# Crystals that contain tungsten compared by longitudinal speed of sound, Debye temperature and c-axis phonon-limited resistivity at 300 K

The table below lists the longitudinal speed of sound, Debye temperature and c-axis phonon-limited resistivity at 300 K of 7 crystals that contain tungsten, all calculated with r2SCAN in the unnamed plane-wave code.

```
crystal	structure	longitudinal speed of sound (km/s)	elastic Debye temperature (K)	c-axis phonon-limited resistivity at 300 K (μΩ cm)
NbW2CN2	P-6m2	7.338	656	19.77
TaW2N3	P-62m	6.412	537	25.19
WMoB	P3m1	6.378	518	8.79
WP	WC type	6.129	483	7.54
TaWC	P3m1	5.774	463	10.09
WMoGe	R3m	4.614	264	86.79
TiTaW2	P4/mmm	4.569	274	13.28
```

Set side by side, the c-axis phonon-limited resistivities at 300 K and Debye temperatures in the table do not follow each other in any obvious way. WMoGe tops the list for c-axis phonon-limited resistivity at 300 K with 86.79 μΩ cm, while WP comes last with 7.54 μΩ cm.